## Status of the lattice parameter a and density of states near the Fermi level calculations for crystals of space group I4/mmm that contain molybdenum

In this round I calculated lattice parameter a and density of states near the Fermi level for 9 crystals of space group I4/mmm that contain molybdenum using SIESTA with PBEsol, and I list the values here.

| crystal | a (Å) | DOS within 0.2 eV of the Fermi level (states/eV per atom) |
|---|---|---|
| Al3Mo | 3.79 | 0.8 |
| RuMo2 | 3.13 | 1.3 |
| W5Mo2 | 3.15 | 0.5 |
| MoGe2 | 3.31 | 0.3 |
| Al3Mo2 | 3.32 | 0.5 |
| TaMo2 | 3.17 | 0.4 |
| MoSi2 | 3.19 | 0.1 |
| W2Mo | 3.15 | 0.5 |
| Ti3Mo2N5 | 3.00 | 0.5 |

I find the largest lattice parameter a for Al3Mo, at 3.79 Å, and the smallest lattice parameter a for Ti3Mo2N5, at 3.00 Å. As far as these results go, there is no clear link between density of states near the Fermi level and lattice parameter a.